# Table of defect formation energy and maximum shift of a host atom: point defects in crystals that contain arsenic

I used VASP with PBEsol to calculate the defect formation energy and maximum shift of a host atom of the 12 point defects in crystals that contain arsenic in this table.

| crystal | crystal structure | defect | defect formation energy (eV) | max. shift of a host atom (Å) |
|---|---|---|---|---|
| Al2Ga6AsP7 | P3m1 | Al vacancy (next to 4 P), cell of 47 atoms | 4.8 | 0.24 |
| Ca2Mg4Bi3As | P3m1 | Bi vacancy (site 3 of 3), cell of 29 atoms | 2.7 | 0.38 |
| BAs | wurtzite | B vacancy, cell of 35 atoms | 2.1 | 0.08 |
| Al4Sb3As | P-43m | Sb-on-As antisite, cell of 32 atoms | 0.5 | 0.16 |
| In4SbAs2P | Pmm2 | Sb-on-P antisite, cell of 32 atoms | 0.4 | 0.20 |
| TiCu4As2P2 | P4/mmm | P vacancy (8-fold site), cell of 35 atoms | 0.3 | 0.82 |
| GaIn4As2P3 | R3m | P-on-As antisite (next to 4 In), cell of 30 atoms | -0.1 | 0.08 |
| Mg3Cu2As2Te | P4/mmm | Cu vacancy, cell of 31 atoms | -0.2 | 0.33 |
| Ni4As3Se5 | R3 | As-on-Se antisite (site 3 of 3), cell of 24 atoms | -0.2 | 0.02 |
| In2SbAs | R3m | As-on-Sb antisite (site 2 of 2), cell of 32 atoms | -0.3 | 0.13 |
| Ga2AsN | P-4m2 | As vacancy, cell of 31 atoms | -0.3 | 0.50 |
| AlGaIn2AsP3 | Amm2 | Al-on-In antisite, cell of 32 atoms | -0.7 | 0.14 |

The maximum shift of a host atom ranges from 0.02 Å for the As-on-Se antisite in Ni4As3Se5 to 0.82 Å for the P vacancy in TiCu4As2P2. I see no clear relation between maximum shift of a host atom and defect formation energy in this table.

I treat the defects as neutral and take the energies for exchange of atoms with the pure elements.